Electron affinity, band gap and ionisation energy of films that contain aluminium

The table lists electron affinity, band gap and ionisation energy for 12 films that contain aluminium, calculated at the PBEsol+D3 level with GPAW. All crystal structures had been relaxed with PBE prior to these calculations.

```
crystal	crystal structure	film	electron affinity (eV)	band gap (eV)	ionisation energy (eV)
LiAlO2(001)	P4_12_12	7.9 Å	2.6	3.7	6.31
Al2O3(0001)	R-3c	4.4 Å	2.2	3.4	5.61
Al2PN(11-20)	P3m1	3.5 Å	3.0	2.6	5.61
GaAlN2(100)	Pmn2_1	9.5 Å	3.6	2.3	5.93
GaAlP2(100)	P-4m2	13.6 Å	4.6	1.0	5.53
Al5Ga5As6P4(11-20)	–	10 Å, P at the surface	4.5	0.8	5.31
GaAlAs2(11-20)	–	10 Å, As at the surface	4.4	0.8	5.18
AlIn2AsP2(11-20)	P3m1	6.2 Å	4.6	0.6	5.27
AlGaInAs3(11-20)	P3m1	6.2 Å	4.8	0.4	5.17
Al3Ga3Sb3As2P(10-10)	P31m	6.3 Å	4.7	0.4	5.09
AlGa3As2P2(010)	Cm	6.0 Å	4.9	0.4	5.27
Al5Ga5Sb4As6(11-20)	–	10 Å, Sb at the surface	4.3	0.3	4.67
```

Among these crystals, AlGa3As2P2(010) shows the largest electron affinity and Al2O3(0001) the smallest, with 4.9 eV and 2.2 eV. A larger electron affinity tends to go with a smaller band gap. Counter to this, the band gap of GaAlP2(100) (1.0 eV) is larger than that of Al5Ga5Sb4As6(11-20) (0.3 eV), although GaAlP2(100) has the larger electron affinity (4.6 eV against 4.3 eV). A mean electron affinity of 4.6 eV holds for the 7 crystals that contain arsenic, compared with 3.2 eV for the others.